The table lists formation energies for 7 crystals that contain rhenium, calculated with PBE in GPAW. Mean atomic mass comes from the formula alone, not from the calculations.

```
crystal    structure  formation energy (eV/atom)  mean atomic mass (u)
PdReAs         P-62m                        0.36                 122.5
ReMoTe2S2       Imm2                       -0.49                 100.2
RePC            Pmm2                        0.70                  76.4
ReMoN2O2          Pc                       -0.75                  57.0
Re2MoO9       I4/mmm                       -1.75                  51.0
ReMoTeO9        Amm2                       -1.39                  46.1
K2ReCl2F4     P4/mmm                       -1.66                  45.7
```

Crystals with a higher mean atomic mass mostly have a higher formation energy. Not every pair follows this. For PdReAs the mean atomic mass is 122.5 u, for RePC it is 76.4 u, yet the formation energy of PdReAs, at 0.36 eV/atom, is lower than the 0.70 eV/atom of RePC.